Values of density and volume per atom in a set of crystals that contain sulfur

For 9 crystals that contain sulfur, the density and volume per atom were calculated with PET-OMAD-S+D3(BJ) using UPET 0.3.1, and the results are collected below. The mean atomic mass is taken from the formulas. It is not an output of the calculations.

| crystal | density (g/cm³) | mean atomic mass (u) | volume per atom (Å³) |
|---|---|---|---|
| MgZn4S5 (R3m) | 3.84 | 44.6 | 19.276 |
| ZnS (wurtzite) | 4.33 | 48.7 | 18.685 |
| Cu2S (Pn-3m) | 4.72 | 53.1 | 18.665 |
| Zn7Se2S5 (I-4m2) | 4.72 | 55.4 | 19.491 |
| Cd3Se2S (Cc) | 5.59 | 87.9 | 26.119 |
| WMoTeS3 (P3m1) | 7.78 | 83.9 | 17.907 |
| Bi2TeSeS (R3m) | 7.99 | 131.3 | 27.305 |
| W2SeS3 (Cm) | 8.81 | 90.5 | 17.058 |
| WSeS (P-3m1) | 9.23 | 98.3 | 17.681 |

In most cases, the higher the density, the higher the mean atomic mass. Compared with Cd3Se2S, WMoTeS3 has a higher density (7.78 g/cm³ versus 5.59 g/cm³) and yet a lower mean atomic mass (83.9 u versus 87.9 u). The atoms in Cd3Se2S take up more room than those in WMoTeS3, at 26.119 Å³ per atom against 17.907 Å³. That is why Cd3Se2S is the less dense crystal despite its heavier atoms. For the 3 crystals that contain tungsten, the mean density comes to 8.61 g/cm³. The other crystals average 5.20 g/cm³. The density is highest for WSeS, at 9.23 g/cm³, and lowest for MgZn4S5, at 3.84 g/cm³.